We calculated the formation energy and band gap of 12 crystals of space group Pnma that contain sulfur with r2SCAN, using GPAW. The results are collected in the table.

```
crystal,formation energy (eV/atom),band gap (eV)
TlSbS3,-0.2466,0.00
Ba2CdS3,-1.9149,2.61
ZnAsS,-0.4042,0.00
NbTlS3,-0.9497,0.66
BiSI,-0.5813,2.18
BaZrS3,-2.1620,1.36
ZnBiS,-0.3451,0.00
ZnSbS,-0.3781,0.00
CuAsS,-0.2546,0.00
CuAgS,-0.1849,0.68
LuScS3,-2.1749,1.97
TaTlS3,-0.9868,0.73
```

The formation energy ranged from −2.1749 eV/atom for LuScS3 to −0.1849 eV/atom for CuAgS. Crystals with a larger band gap mostly had a lower formation energy, though not in every case. Comparing CuAgS with ZnAsS gave an exception. CuAgS had a larger band gap, 0.68 eV against 0.00 eV, and still a formation energy that was higher, −0.1849 eV/atom against −0.4042 eV/atom. For the 3 crystals that contain zinc, the mean formation energy came to −0.3758 eV/atom, compared with −1.0506 eV/atom for the others.